**Calculated ionisation energy and mean nearest-neighbour distance for films with (110) faces that contain oxygen**

The ionisation energy and mean nearest-neighbour distance given here for 16 films with (110) faces that contain oxygen were obtained by calculation, using PBEsol as implemented in VASP.

| crystal | crystal structure | film | ionisation energy (eV) | mean nearest-neighbour distance (Å) |
|---|---|---|---|---|
| V2Cd2O7(110) | C2/m | 16.3 Å | 7.176 | 1.80 |
| NbBO4(110) | I4_1/amd | 4.4 Å | 7.852 | 1.58 |
| MgWO4(110) | I4_1/amd | 9.5 Å | 7.268 | 1.84 |
| Ti2N2O(110) | Cmc2_1 | 15.4 Å | 4.689 | 1.83 |
| BaO2(110) | I4/mmm | 8.0 Å | 3.218 | 1.87 |
| Be3Te2O(110) | – | 12 Å, O at the surface | 4.577 | 2.07 |
| HfSiO4(110) | I4_1/amd | 4.7 Å | 7.873 | 1.73 |
| HfO2(110) | I4_1/amd | 7.0 Å | 5.931 | 1.98 |
| Mg2ZnSnO4(110) | I4mm | 8.7 Å | 4.975 | 2.00 |
| LuNbO4(110) | I4_1/amd | 7.6 Å | 7.420 | 1.91 |
| ZrO2(110) | I4_1/amd | 5.7 Å | 6.705 | 1.96 |
| Mg2As2O7(110) | C2/m | 10.2 Å | 7.673 | 1.76 |
| TiO2(110) | I4_1/amd | 10.7 Å | 6.904 | 1.84 |
| ZnO(110) | rock salt | 6.0 Å | 5.261 | 2.01 |
| NaSbO2(110) | C2/c | 9.2 Å | 4.034 | 2.06 |
| BaWO4(110) | I4_1/amd | 5.7 Å | 7.140 | 1.92 |

The ionisation energy and the mean nearest-neighbour distance tend to run in opposite directions here: a higher ionisation energy usually comes with a smaller mean nearest-neighbour distance. Compare ZnO(110) with BaO2(110). Although ZnO(110) has the higher ionisation energy (5.261 eV, against 3.218 eV for BaO2(110)), its mean nearest-neighbour distance of 2.01 Å is larger than the 1.87 Å of BaO2(110).